Calculations with PET-OMAD-S in UPET give the maximum shift of a host atom and outward shift of the neighbours of the 10 point defects in crystals that contain selenium collected in the table.

| crystal | crystal structure | defect | max. shift of a host atom (Å) | mean outward shift of neighbours (Å) |
|---|---|---|---|---|
| ZnCd3SeS3 | P3m1 | S vacancy (site 3 of 3), cell of 31 atoms | 0.47 | −0.3 |
| ZnCd2Te2Se | P3m1 | Zn vacancy, cell of 23 atoms | 0.41 | −0.2 |
| Ge2Sb4Te5Se3 | – | Te vacancy (site 1 of 5), sheet, cell of 27 atoms | 0.31 | −0.1 |
| Cd7HgTe2Se6 | Amm2 | Te-on-Cd antisite (site 4 of 4), cell of 32 atoms | 0.28 | 0.2 |
| MgSe3N | – | Mg vacancy, sheet, cell of 29 atoms | 0.24 | −0.1 |
| Sb4Te5Se | – | Sb-on-Te antisite (site 1 of 3), sheet, cell of 20 atoms | 0.19 | −0.1 |
| PdSe2 | Pa-3 | Se vacancy, cell of 23 atoms | 0.18 | 0.0 |
| OsSe2 | Pa-3 | Se vacancy, cell of 23 atoms | 0.18 | 0.0 |
| MgZn2SeS2 | P3m1 | Se-on-Mg antisite, +1.5% biaxial strain in the (0001) plane, cell of 24 atoms | 0.17 | 0.1 |
| ScBiTeSeS | – | Se-on-S antisite (next to 2 Bi and 4 Sc), sheet, cell of 20 atoms | 0.09 | 0.1 |

As a rule, though not always, the crystals whose outward shift of the neighbours is larger are those whose maximum shift of a host atom is smaller. The tendency has exceptions. One is the Te-on-Cd antisite in Cd7HgTe2Se6, which has a larger outward shift of the neighbours than the Se vacancy in PdSe2 (0.2 Å against 0.0 Å) but a maximum shift of a host atom of 0.28 Å, larger than the 0.18 Å of the Se vacancy in PdSe2. The largest outward shift of the neighbours in the table belongs to the Te-on-Cd antisite in Cd7HgTe2Se6, at 0.2 Å, and the smallest to the S vacancy in ZnCd3SeS3, at −0.3 Å.